Calculated density, minimum direct gap and formation energy of crystals of two elements

Below are 6 crystals of two elements. Their density, minimum direct gap and formation energy come from calculations with BLYP in SIESTA.

| crystal | structure | density (g/cm³) | minimum direct gap (eV) | formation energy (eV/atom) |
|---|---|---|---|---|
| Ta2O5 | C2/c | 8.27 | 3.078 | -3.148 |
| Ta2O5 | Cmmm | 7.26 | 2.698 | -3.078 |
| Ta2O5 | Cm | 7.73 | 2.946 | -2.997 |
| Ta2O5 | I4/mmm | 5.36 | 1.557 | -2.986 |
| V2O5 | C2/c | 3.95 | 1.432 | -2.536 |
| GaN | zinc blende | 5.65 | 1.350 | -0.520 |

The density is highest for Ta2O5 (C2/c), at 8.27 g/cm³. It is lowest for V2O5, at 3.95 g/cm³. There is a trend in the table. Crystals with a higher density tend to have a larger minimum direct gap. GaN and Ta2O5 (I4/mmm) go against this trend. The density of GaN is higher (5.65 g/cm³ against 5.36 g/cm³). But its minimum direct gap is smaller (1.350 eV against 1.557 eV).